**Elastic constant C13 and elastic constant C12 for a set of crystals of space group R-3**

The following table summarises the elastic constant C13 and elastic constant C12 of 8 crystals of space group R-3, each calculated with SevenNet-0 as implemented in SevenNet 0.13.0.

| crystal | C13 (GPa) | C12 (GPa) |
|---|---|---|
| Li16Sb2N8O | 47 | 37.0 |
| LiBiO3 | 20 | 63.5 |
| CaSnO3 | 74 | 108.0 |
| GePbB2O6 | 83 | 85.7 |
| CsAuC2N2 | 9 | 6.8 |
| MnCoO3 | 89 | 104.1 |
| Na2TaNbO6 | 84 | 79.4 |
| Hf3Au4 | 131 | 148.6 |

Looking down the table, one sees that the elastic constant C12 mostly follows the elastic constant C13: crystals with a higher elastic constant C13 usually have a higher elastic constant C12. The trend does not hold for Na2TaNbO6 and CaSnO3. Although Na2TaNbO6 has the higher elastic constant C13 of the two (84 GPa against 74 GPa), its elastic constant C12 is lower than that of CaSnO3 (79.4 GPa against 108.0 GPa). At the two ends of the range in elastic constant C12 are Hf3Au4, with 148.6 GPa, and CsAuC2N2, with 6.8 GPa.